The table lists lattice parameter a, formation energy, band gap and density for 8 crystals of space group P4/nbm that contain oxygen. All values were calculated with PBE in VASP.

| crystal | a (Å) | formation energy (eV/atom) | band gap (eV) | density (g/cm³) |
|---|---|---|---|---|
| ZrHfO4 | 5.13 | -3.45 | 3.82 | 8.24 |
| HfTiO4 | 5.09 | -3.26 | 2.91 | 7.60 |
| ZrNbO4 | 5.16 | -2.88 | 0.00 | 6.09 |
| LaAl2BiO6 | 5.38 | -2.68 | 2.87 | 7.46 |
| ZrGeO4 | 5.18 | -2.51 | 3.47 | 5.95 |
| BaSn2PbO6 | 5.85 | -1.77 | 1.16 | 7.83 |
| PbCO4 | 5.70 | -0.77 | 0.00 | 6.75 |
| GeCO4 | 4.96 | -0.64 | 0.00 | 5.08 |

The trend is negative. A higher formation energy usually comes with a smaller band gap. ZrGeO4 goes against this trend. Its formation energy is higher than that of ZrNbO4, -2.51 eV/atom against -2.88 eV/atom. Yet its band gap is larger, 3.47 eV against 0.00 eV.

Mean formation energy: -2.95 eV/atom for the 3 crystals that contain zirconium, -1.82 eV/atom for all others. For formation energy, GeCO4 leads with -0.64 eV/atom. ZrHfO4 comes last with -3.45 eV/atom. Band gaps from PBE are typically too small compared with measurement.